Calculated Young's modulus, mean nearest-neighbour distance and minimum optical phonon frequency for crystals of three elements

The table lists the Young's modulus, mean nearest-neighbour distance and minimum optical phonon frequency of 13 crystals of three elements, calculated with PBEsol in the unnamed plane-wave code.

```
crystal	Young's modulus (GPa)	mean nearest-neighbour distance (Å)	min. optical phonon at Γ (cm⁻¹)
Ta5Mo3N8 (Amm2)	483.2	2.1744	126
Sc3AlN4 (R-3m)	382.9	2.1737	152
TiTaCo6 (P-6m2)	321.2	2.4414	124
Hf2GaC (R-3m)	239.5	2.4147	118
Al5RhW2 (P4/mmm)	198.9	2.6899	82
GaBP2 (Ima2)	193.9	2.0771	85
Ca2Cr2O5 (P4/mmm)	145.8	2.0360	-91
NbGaO4 (I-4m2)	132.3	1.9632	128
CaCuBi (P6_3mc)	85.9	2.8201	71
GaInS3 (C2/m)	54.4	2.4237	-86
TaNbTe8 (P422)	53.6	2.8651	50
BaPbO2 (R-3m)	42.7	2.2973	-124
NaHgP (P6_3mc)	35.4	2.6229	20
```

BaPbO2 shows the lowest minimum optical phonon frequency, -124 cm⁻¹, and Sc3AlN4 the highest, 152 cm⁻¹. Crystals with a higher minimum optical phonon frequency mostly have a higher Young's modulus as well. NbGaO4 breaks the pattern relative to Hf2GaC. Its minimum optical phonon frequency is higher (128 cm⁻¹ against 118 cm⁻¹), and still its Young's modulus is lower (132.3 GPa against 239.5 GPa). The 3 crystals that contain oxygen have a mean minimum optical phonon frequency of -29 cm⁻¹, the others one of 74 cm⁻¹. Nearly equal minimum optical phonon frequencies, 126 cm⁻¹ for Ta5Mo3N8 and 128 cm⁻¹ for NbGaO4, come with Young's moduli that differ clearly, 483.2 GPa and 132.3 GPa. Check the table for negative frequencies first. Each one represents an imaginary mode, and a single imaginary mode is enough to show that the structure is unstable in this form.